### Bulk modulus, elastic constant C11, shear modulus and maximum zone-centre phonon frequency without LO shift calculated for crystals of four elements

Using LAMMPS, we computed the bulk modulus, elastic constant C11, shear modulus and maximum zone-centre phonon frequency without LO shift of 8 crystals of four elements at the Stillinger-Weber level. The results are listed in the table.

```
crystal      structure  bulk modulus (GPa)  C11 (GPa)  shear modulus (GPa)  max. phonon at Γ, no LO shift (cm⁻¹)
ZnHg2SeS2        I-4m2                66.9     103.85                 18.8                                   429
Zn6CdTe5Se2        R3m                59.7      92.63                 24.4                                   305
Cd3HgTe3S         P3m1                46.5      76.12                 21.3                                   334
Zn3CdSe3S          R3m                73.8     127.87                 34.6                                   417
Zn7HgTe2S6        P3m1               101.1     175.38                 34.6                                   446
Zn3Hg3Te5S        P3m1                48.4      66.67                 16.2                                   374
Cd6TeSe4S         P3m1                51.8      90.82                 29.3                                   353
Zn6Te4SeS           P3                76.2     123.02                 30.1                                   410
```

Values of the bulk modulus span the interval between 46.5 GPa, found for Cd3HgTe3S, and 101.1 GPa, found for Zn7HgTe2S6. In general, the bulk modulus increases with the elastic constant C11, so that a higher elastic constant C11 mostly goes along with a higher bulk modulus. This trend is not without exceptions. Cd3HgTe3S has a higher elastic constant C11 than Zn3Hg3Te5S (76.12 GPa against 66.67 GPa), yet its bulk modulus is lower (46.5 GPa against 48.4 GPa).